### Calculated maximum atomic spin moment and density of states near the Fermi level for films with (010) faces

For 13 films with (010) faces I computed the maximum atomic spin moment and density of states near the Fermi level using PBEsol as implemented in SIESTA. The values are collected below.

```
crystal,crystal structure,film,max. spin moment of an atom (μB),DOS within 0.2 eV of the Fermi level (states/eV per atom)
Ni2Pt(010),P2_1/m,4.0 Å,0.9,1.9
CoPt2Rh(010),C2/m,5.4 Å,2.1,1.7
FeCoNi(010),Imm2,7.0 Å,2.9,1.2
MnW(010),Cmmm,8.6 Å,2.0,1.0
FeCo(010),–,"10 Å, Fe at the surface",2.8,0.9
Fe3NiSi2(010),Amm2,5.8 Å,2.1,0.7
Hf2V2SeO7(010),–,"13 Å, Se at the surface",1.3,0.6
TaVO4(010),Cmmm,6.7 Å,1.8,0.5
Sr3Fe2O5(010),Immm,7.6 Å,3.3,0.5
CrPbO4(010),Cmmm,13.4 Å,2.0,0.4
VGeO4(010),Cmmm,12.9 Å,1.1,0.4
ZrVSe4(010),Pc,19.0 Å,1.6,0.4
NbFeO4(010),Cmmm,10.1 Å,4.0,0.3
```

Of all entries, Ni2Pt(010) comes out with the highest density of states near the Fermi level (1.9 states/eV per atom), while NbFeO4(010) has the lowest (0.3 states/eV per atom). The density of states near the Fermi level and the maximum atomic spin moment appear unrelated here. Mean density of states near the Fermi level: 0.5 states/eV per atom over the 6 crystals that contain oxygen, 1.1 states/eV per atom over the rest.